For 14 crystals of space group Pm-3m, the table gives the mean nearest-neighbour distance and maximum zone-centre phonon frequency without LO shift, as calculated with PET-OMat-S in UPET 0.3.1.

<table>
<tr><th>crystal</th><th>mean nearest-neighbour distance (Å)</th><th>max. phonon at Γ, no LO shift (cm⁻¹)</th></tr>
<tr><td>Al3InN4</td><td>2.14</td><td>728</td></tr>
<tr><td>Hf3VN4</td><td>2.24</td><td>529</td></tr>
<tr><td>La3CoBr3</td><td>3.01</td><td>168</td></tr>
<tr><td>Ti3AlC</td><td>2.26</td><td>699</td></tr>
<tr><td>Mn3AlC</td><td>2.06</td><td>726</td></tr>
<tr><td>Mn4P</td><td>2.38</td><td>533</td></tr>
<tr><td>Mg3ZnS4</td><td>2.60</td><td>301</td></tr>
<tr><td>Ca3SbAs</td><td>2.98</td><td>303</td></tr>
<tr><td>ZnBi3N</td><td>2.68</td><td>71</td></tr>
<tr><td>Re3SnC</td><td>2.25</td><td>575</td></tr>
<tr><td>Gd3AlGe</td><td>2.93</td><td>320</td></tr>
<tr><td>Gd3SbC</td><td>2.67</td><td>339</td></tr>
<tr><td>Sc3InC</td><td>2.47</td><td>429</td></tr>
<tr><td>CoRu3Si8</td><td>2.37</td><td>347</td></tr>
</table>

In most cases, the crystal with the higher maximum zone-centre phonon frequency without LO shift has the smaller mean nearest-neighbour distance. Counterexample: Ti3AlC and Hf3VN4. Maximum zone-centre phonon frequency without LO shift: 699 cm⁻¹ and 529 cm⁻¹. Mean nearest-neighbour distance: 2.26 Å and 2.24 Å. So Ti3AlC has the higher maximum zone-centre phonon frequency without LO shift and yet the larger mean nearest-neighbour distance. Ca3SbAs and ZnBi3N also depart from the tendency: the maximum zone-centre phonon frequency without LO shift of Ca3SbAs, 303 cm⁻¹, is higher than that of ZnBi3N, 71 cm⁻¹, but the mean nearest-neighbour distance of Ca3SbAs, 2.98 Å, is larger than that of ZnBi3N, 2.68 Å.